### Minimum direct gaps across crystals of space group P3m1, calculated values

I ran mBJ calculations in VASP for 14 crystals of space group P3m1 and collected their minimum direct gaps in the table below. I did not relax the structures in this step. They had been relaxed with r2SCAN beforehand. Mean atomic masses are taken from the formulas, not from the calculations.

```
crystal	minimum direct gap (eV)	mean atomic mass (u)
Mg4SiGeO8	6.4	23.28
Al2BN3	5.5	17.80
BeSiN2	4.9	16.28
La2Y2Al2O9	3.4	43.57
Zn6SeS5	3.1	52.63
Si5SnC6	2.9	27.60
YScAlN3	2.4	33.81
AlGa4InN6	1.9	42.06
Zn4TeSe3	1.8	78.25
Zn4Te2SeS	1.8	78.47
Zn2Hg2SeS3	1.4	88.39
Cd4Hg2SeS5	1.0	90.84
HgCdTe2	0.6	142.05
AlGaInSb3	0.5	96.13
```

I see a tendency for the mean atomic mass to run against the minimum direct gap: where the minimum direct gap is larger, the mean atomic mass is mostly lower. I find that Mg4SiGeO8 and BeSiN2 break the tendency. Mg4SiGeO8 has the larger minimum direct gap (6.4 eV to 4.9 eV), while its mean atomic mass, 23.28 u, is higher than that of BeSiN2, 16.28 u.

Of all entries, Mg4SiGeO8 shows the largest minimum direct gap (6.4 eV), while AlGaInSb3 shows the smallest minimum direct gap (0.5 eV). Taking only the 3 crystals that contain silicon, I get a mean minimum direct gap of 4.7 eV, compared with 2.1 eV for all other entries.